# A table of minimum direct gaps for crystals that contain chlorine

To get a feel for how such data can be read, we start from a table of 9 crystals that contain chlorine. Their minimum direct gaps were calculated with GLLB-SC in GPAW. The structures used here were not relaxed with the same method but had been relaxed beforehand with rev-vdW-DF2. The mean atomic mass is listed only for comparison, since it can be found from the formula without any calculation.

```
crystal    structure  minimum direct gap (eV)  mean atomic mass (u)
HCl           Cmc2_1                      9.8                  18.2
CdSiCl6           R3                      6.3                  44.1
TiPbCl6           R3                      3.3                  58.5
CdSnCl4         C2/m                      4.9                  62.2
CaPbCl4       P4/nmm                      5.8                  64.8
PbHClO          Pnma                      5.7                  64.9
Sn4AsClF4         Cm                      1.1                  66.1
PbCl2         P6_3mc                      5.5                  92.7
Tl2ICl          Amm2                      2.9                 142.8
```

- As a rule of thumb for this table, a larger minimum direct gap mostly comes with a lower mean atomic mass, even if not every pair of crystals follows it.
- We should not expect the rule to hold for every pair. For PbHClO and TiPbCl6, the minimum direct gap values are 5.7 eV and 3.3 eV, so PbHClO has the larger one, but the mean atomic mass values are 64.9 u and 58.5 u, and the mean atomic mass of PbHClO is higher.
- Reading down the column, we find that the minimum direct gap is largest for HCl, at 9.8 eV, and smallest for Sn4AsClF4, at 1.1 eV.